We report the maximum atomic spin moment and longitudinal speed of sound of 7 crystals with the cubic perovskite structure. The values were obtained from PBEsol calculations in GPAW.

| crystal | max. spin moment of an atom (μB) | longitudinal speed of sound (km/s) |
|---|---|---|
| KCoF3 | 2.63 | 5.7 |
| SrFeO3 | 2.83 | 7.3 |
| KFeF3 | 3.55 | 5.7 |
| NaMnH3 | 3.65 | 6.1 |
| RbMnH3 | 3.97 | 4.9 |
| CsMnH3 | 4.06 | 4.3 |
| CsMnF3 | 4.47 | 4.7 |

Of all crystals listed, CsMnF3 has the largest maximum atomic spin moment (4.47 μB), while KCoF3 has the smallest maximum atomic spin moment (2.63 μB). In most cases, the crystals with the higher longitudinal speed of sound have the smaller maximum atomic spin moment. The tendency does not hold for NaMnH3 and KCoF3. Although NaMnH3 has a higher longitudinal speed of sound, 6.1 km/s compared with 5.7 km/s, its maximum atomic spin moment of 3.65 μB is larger than the 2.63 μB of KCoF3.